# Summary: work function and surface energy of films that contain cadmium

I calculated the work function and surface energy of 12 films that contain cadmium with PBE, using Quantum ESPRESSO 7.5, and the values are collected below.

| crystal | crystal structure | film | work function (eV) | surface energy (J/m²) |
|---|---|---|---|---|
| ZnCd3O4(010) | C2/m | 8.2 Å | 4.9 | 1.090 |
| CdAg2Sn(010) | P2_1/m | 4.8 Å | 4.2 | 0.482 |
| CdAg2(001) | Immm | 13.5 Å | 4.1 | 0.845 |
| CdSiAs2(11-20) | R3m | 6.2 Å | 5.0 | 0.256 |
| CdNiSb4(001) | P2_1/c | 13.3 Å | 4.1 | 0.241 |
| Mg4CdAg5(110) | P4/mmm | 9.5 Å | 4.1 | 0.769 |
| Ti2Cd(110) | I4/mmm | 10.1 Å | 3.9 | 1.643 |
| CdSb4(001) | P2_1/c | 18.1 Å | 4.7 | 0.252 |
| Sc3Cd(0001) | P6_3/mmc | 15.6 Å | 3.7 | 1.175 |
| Na2CdPb(110) | F-43m | 10.6 Å | 3.0 | 0.314 |
| Cd2P3Cl(001) | C2/c | 15.1 Å | 5.1 | 0.650 |
| Mg2Cd(001) | Cmcm | 12.6 Å | 3.8 | 0.541 |

In this table I see no clear relation between the surface energy and the work function. At the top of the range in work function is Cd2P3Cl(001) with 5.1 eV, at the bottom Na2CdPb(110) with 3.0 eV.